Crystals of three elements, calculated elastic constant C33 and bulk modulus

The elastic constant C33 and bulk modulus of 15 crystals of three elements were calculated with PW91, using SIESTA 5.4.2, and are given in the table.

```
crystal	structure	C33 (GPa)	bulk modulus (GPa)
GaAlSb2	P3m1	102	47
Sc2InN3	P-3m1	362	184
MgSiP2	I-42d	77	70
Li2MgPb	P6_3/mmc	56	27
ScInO3	R3c	215	160
KBaI3	P4/mbm	37	13
LiBiTe2	R-3m	43	32
KCaI3	P4/mbm	38	16
Mg2SeS	R3m	84	50
ScInN2	P4/mmm	275	174
LuIn2Ge	P4/mmm	81	61
Sc2PCl3	P4/mmm	191	61
Sc2AlN3	P-3m1	457	205
KMgBi	P4/nmm	32	21
Al2NiRu	P4/mmm	319	184
```

Sc2AlN3 has the highest bulk modulus at 205 GPa. KBaI3 has the lowest bulk modulus at 13 GPa. Crystals with a higher elastic constant C33 mostly have a higher bulk modulus, with some exceptions.

Compare GaAlSb2 and MgSiP2. GaAlSb2 has a higher elastic constant C33 (102 GPa vs 77 GPa), but its bulk modulus is lower: 47 GPa vs 70 GPa. Crystals that contain nitrogen (3 of them) average 188 GPa in bulk modulus. The others average 62 GPa.